Listed below are 11 point defects in crystals that contain tantalum together with their change in volume per atom and distance to the site's neighbours. All values were calculated with PBE+D3(BJ) using VASP.

\begin{tabular}{lrrrr}
\hline
crystal & crystal structure & defect & change in volume (\%) & mean distance to neighbours (Å) \\
\hline
TaWSe2S2 & P-6m2 & 25\% Bi & 3.429 & 2.79 \\
TaNbSe3S & P3m1 & Lu-doped, cell of 24 atoms & 2.760 & 2.70 \\
TaW3Se4S4 & P3m1 & In-doped, cell of 36 atoms & 2.381 & 2.68 \\
TaW2MoS8 & P-6m2 & Te-doped, cell of 36 atoms & 2.110 & 2.78 \\
TaAsCl & P-6m2 & Te-doped, cell of 24 atoms & 1.537 & 2.77 \\
TaNbSe2S2 & P3m1 & 25\% Br & 1.003 & 2.65 \\
TaMoSe4 & P-6m2 & Nb-doped, cell of 24 atoms & -0.117 & 2.59 \\
TaWS4 & P-6m2 & 6.25\% P, +1\% biaxial strain in the (0001) plane & -0.184 & 2.45 \\
TaWSe3S & Pm & 8.33\% As & -0.526 & 2.63 \\
Ta2Se3S & P3m1 & As-doped, cell of 24 atoms & -1.592 & 2.61 \\
TaWTeS3 & P3m1 & 16.7\% N & -4.280 & 2.08 \\
\hline
\end{tabular}

Crystals with a larger distance to the site's neighbours tend to have a larger change in volume per atom as well. This does not hold for every pair. Te-doped TaW2MoS8 has a larger distance to the site's neighbours than Lu-doped TaNbSe3S (2.78 Å against 2.70 Å), but a smaller change in volume per atom (2.110 % against 2.760 %).